## Ionisation energy, mean nearest-neighbour distance and surface energy across a set of films that contain selenium

For 8 films that contain selenium, we calculated the ionisation energy, mean nearest-neighbour distance and surface energy with r2SCAN+rVV10, running the unnamed code. Here is what came out.

```
crystal	crystal structure	film	ionisation energy (eV)	mean nearest-neighbour distance (Å)	surface energy (J/m²)
SrAlGaSe4(101)	P4/nbm	9.6 Å	5.96	2.4481	0.73
CdPbSeS(11-20)	R3m	8.3 Å	5.46	2.6021	0.41
Pb3SeS2(010)	Immm	6.0 Å	4.59	2.7013	0.27
PbSe2(100)	I4/mcm	6.4 Å	5.04	2.5958	0.50
Cu4SeO(110)	P-43m	6.6 Å	5.29	1.9432	0.60
PbSe(110)	rock salt	11.0 Å	4.55	2.9558	0.63
SnPb2Se3(11-20)	P-3m1	4.3 Å	4.77	2.7802	0.31
FeAsSe(010)	P2_1/c	11.6 Å	4.83	2.2910	1.41
```

On the whole, the mean nearest-neighbour distance goes down as the ionisation energy goes up, although some crystals may not fit the trend. Compare CdPbSeS(11-20) with FeAsSe(010). The ionisation energy is higher for CdPbSeS(11-20) (5.46 eV against 4.83 eV), but the mean nearest-neighbour distance of CdPbSeS(11-20) is larger (2.6021 Å against 2.2910 Å). A further exception is SrAlGaSe4(101) compared with Cu4SeO(110). Although the ionisation energy of SrAlGaSe4(101) is higher (5.96 eV versus 5.29 eV), its mean nearest-neighbour distance is larger (2.4481 Å versus 1.9432 Å). The ionisation energy is highest for SrAlGaSe4(101) and lowest for PbSe(110), with values of 5.96 eV and 4.55 eV.